For 15 crystals of space group P3m1 that contain carbon, the table reports elastic constant C12 and Debye temperature as obtained from calculations with MACE-MPA-0. These calculations were carried out in MACE.

```
crystal,C12 (GPa),elastic Debye temperature (K)
HfW5CN5,309.8,503
Ta2Nb3CN4,262.7,549
TaNb2CN2,246.2,531
HfNb2CN2,214.6,529
Ta2NbVC2N2,205.5,450
TiNbWC3,193.8,640
TiMoC,189.3,490
NbVC,154.3,455
WMoGeC,150.3,366
HfTiCN,142.0,555
TiNb2SiC4,132.7,432
Ti3Al2Mo3C4,128.0,642
TaSi2C3,118.0,509
ZrTaC,97.8,294
Si5GeSnC5,74.5,595
```

Across the table, the elastic constant C12 is highest for HfW5CN5 and lowest for Si5GeSnC5. The two values are 309.8 GPa and 74.5 GPa. The Debye temperature varies without a clear dependence on the elastic constant C12. The 6 crystals that contain nitrogen have a mean elastic constant C12 of 230.1 GPa. The remaining crystals average 137.6 GPa.